Calculated formation energy and density of states at the Fermi level of crystals of space group Fm-3m

Calculations with PBE, carried out in VASP 6.6.1, provide the formation energy and density of states at the Fermi level of the 6 crystals of space group Fm-3m listed in the table below. The mean atomic mass listed in the table is not a result of the calculations but follows directly from the chemical formula.

```
crystal    mean atomic mass (u)  formation energy (eV/atom)  DOS at the Fermi level (states/eV per atom)
Ba2TiRuO6                    52                     -2.4396                                         0.23
TiRuPb2O6                    66                     -1.6433                                         0.25
NiCu6Pt                      79                     -0.0516                                         0.49
Cu6PtAs                      81                     -0.0427                                         0.38
Cu6PdPt                      85                     -0.1249                                         0.40
Ca2TiRuO6                    33                     -2.4352                                         0.23
```

As a general tendency, rather than a rule, the crystals with a higher density of states at the Fermi level are also those with a higher formation energy. NiCu6Pt departs from this tendency: its density of states at the Fermi level is higher than that of Cu6PtAs (0.49 states/eV per atom against 0.38 states/eV per atom), yet its formation energy is lower (-0.0516 eV/atom against -0.0427 eV/atom). Among the 3 crystals that contain platinum, the density of states at the Fermi level averages 0.42 states/eV per atom, whereas the remaining crystals average 0.24 states/eV per atom.